Transverse speed of sound, band gap, bulk modulus and elastic constant C13 for a set of crystals of three elements

For 11 crystals of three elements, the transverse speed of sound, band gap, bulk modulus and elastic constant C13 below were computed with WC using SIESTA 5.4.2.

\begin{tabular}{lrrrrr}
\hline
crystal & structure & transverse speed of sound (km/s) & band gap (eV) & bulk modulus (GPa) & C13 (GPa) \\
\hline
MgZnO2 & P-4m2 & 2.9 & 2.0 & 131.51 & 121.3 \\
BaAg2Se2 & I4/mmm & 1.8 & 0.7 & 58.10 & 41.8 \\
NbWSi & P-62m & 3.3 & 0.0 & 243.63 & 176.0 \\
Zr2N2O & I4/mmm & 2.9 & 1.5 & 157.36 & 128.6 \\
BaCu2Se2 & I4/mmm & 1.8 & 0.4 & 63.97 & 47.5 \\
BaAu2Se2 & I4/mmm & 1.4 & 0.0 & 67.70 & 56.3 \\
Cd3TeS2 & I-4m2 & 1.6 & 0.6 & 54.71 & 48.5 \\
In2HgTe4 & I-42m & 1.5 & 0.3 & 32.77 & 25.5 \\
MgHgSe2 & P3m1 & 1.5 & 0.4 & 48.35 & 36.2 \\
HfCdN2 & I4\_1/amd & 3.0 & 0.7 & 190.45 & 134.5 \\
InAgSe2 & R-3m & 1.9 & 0.0 & 74.30 & 60.0 \\
\hline
\end{tabular}

The transverse speed of sound is highest for NbWSi, at 3.3 km/s, and lowest for BaAu2Se2, at 1.4 km/s. Where the bulk modulus is higher, the transverse speed of sound tends to be higher too. Compare BaAu2Se2 and Cd3TeS2: the bulk modulus is 67.70 GPa against 54.71 GPa, so higher for BaAu2Se2, but the transverse speed of sound of BaAu2Se2, 1.4 km/s, is lower than the 1.6 km/s of Cd3TeS2.